All values in the table were calculated with vdW-DF-cx using SIESTA. They cover the work function and density of states near the Fermi level of 6 films that contain nitrogen. The crystal structures had been relaxed beforehand with PBE.

| crystal | crystal structure | film | work function (eV) | DOS within 0.2 eV of the Fermi level (states/eV per atom) |
|---|---|---|---|---|
| NbN(11-20) | NiAs type | 7.5 Å | 3.7 | 0.54 |
| Zr2HfCN2(001) | Immm | 4.9 Å | 2.3 | 0.34 |
| TiMoN2(10-10) | P-3m1 | 5.0 Å | 4.2 | 0.53 |
| Hf5CN4(110) | I4/m | 20.4 Å | 2.3 | 0.28 |
| MoN(11-20) | P6_3/mmc | 7.1 Å | 4.2 | 0.60 |
| CoN(110) | zinc blende | 6.0 Å | 5.1 | 0.78 |

The density of states near the Fermi level follows the work function in most cases: a larger work function, a higher density of states near the Fermi level. The trend does not hold for TiMoN2(10-10) compared with NbN(11-20). With a work function of 4.2 eV against 3.7 eV, TiMoN2(10-10) still has the lower density of states near the Fermi level, 0.53 states/eV per atom against 0.54 states/eV per atom.